## Calculated band gap and lattice parameter a for crystals of space group P-43m that contain selenium

Here we collect 10 crystals of space group P-43m that contain selenium and list their band gap and lattice parameter a. All values were calculated with PBE, using Quantum ESPRESSO 7.5. The band gaps given here come from PBE, which usually gives smaller values than measurements.

```
crystal	band gap (eV)	a (Å)
ZnCd3Se4	0.6	6.08
Zn3CdSe4	0.9	5.85
Mg3ZnSe4	2.1	5.93
MgZn3Se4	1.4	5.80
Cd4TeSe3	0.4	6.31
Cd4Te3Se	0.5	6.52
Zn4Se3S	1.3	5.66
Hg4Se3S	0.0	6.20
Cd4Se3S	0.6	6.14
Zn4TeSe3	0.9	5.85
```

If we sort the table by lattice parameter a, Cd4Te3Se comes out on top with 6.52 Å and Zn4Se3S at the bottom with 5.66 Å. Here band gap and lattice parameter a tend to go in opposite directions: where the band gap is larger, the lattice parameter a is mostly smaller.

The tendency does not hold everywhere. Take Mg3ZnSe4 and Zn4Se3S: Mg3ZnSe4 has the larger band gap, 2.1 eV against 1.3 eV, but its lattice parameter a of 5.93 Å is larger than the 5.66 Å of Zn4Se3S. The series Zn4Se3S 5.66 Å, Cd4Se3S 6.14 Å, Hg4Se3S 6.20 Å swaps one element for its heavier neighbour in the same group, and the lattice parameter a rises throughout.